For 10 films with (11-20) faces, density of states near the Fermi level, work function and surface energy were calculated with PBEsol in GPAW 26.7.0 and are given in the table.

| crystal | crystal structure | film | DOS within 0.2 eV of the Fermi level (states/eV per atom) | work function (eV) | surface energy (J/m²) |
|---|---|---|---|---|---|
| MgBi(11-20) | WC type | 5.5 Å | 0.533 | 3.077 | 0.49 |
| CaSi2(11-20) | CdI2 type | 5.8 Å | 0.485 | 4.080 | 0.90 |
| TaInSe2(11-20) | P-6m2 | 5.1 Å | 0.524 | 4.237 | 0.99 |
| TaSnS2(11-20) | P6_3/mmc | 6.6 Å | 0.283 | 4.234 | 1.20 |
| Al4NiRu(11-20) | R-3m | 6.1 Å | 0.528 | 4.421 | 1.58 |
| ScAuSi(11-20) | P-6m2 | 6.3 Å | 0.533 | 4.419 | 1.65 |
| CoNiSi4(11-20) | R-3m | 3.8 Å | 0.498 | 4.733 | 1.73 |
| AlNi(11-20) | R-3m | 5.4 Å | 0.592 | 4.353 | 1.89 |
| ZrHfN2(11-20) | P-6m2 | 4.7 Å | 0.651 | 3.729 | 2.84 |
| TiNbC(11-20) | P3m1 | 7.6 Å | 0.820 | 3.341 | 3.03 |

The highest density of states near the Fermi level was found for TiNbC(11-20), at 0.820 states/eV per atom. The lowest density of states near the Fermi level was that of TaSnS2(11-20), at 0.283 states/eV per atom. In most pairs of crystals, the one with the higher density of states near the Fermi level also had the higher surface energy. The comparison of MgBi(11-20) with CoNiSi4(11-20) ran the other way. With 0.533 states/eV per atom against 0.498 states/eV per atom, MgBi(11-20) had the higher density of states near the Fermi level, yet its surface energy of 0.49 J/m² was lower than the 1.73 J/m² of CoNiSi4(11-20). The density of states near the Fermi level was almost equal for MgBi(11-20) and Al4NiRu(11-20), at 0.533 states/eV per atom and 0.528 states/eV per atom, while the surface energy differed clearly, at 0.49 J/m² and 1.58 J/m².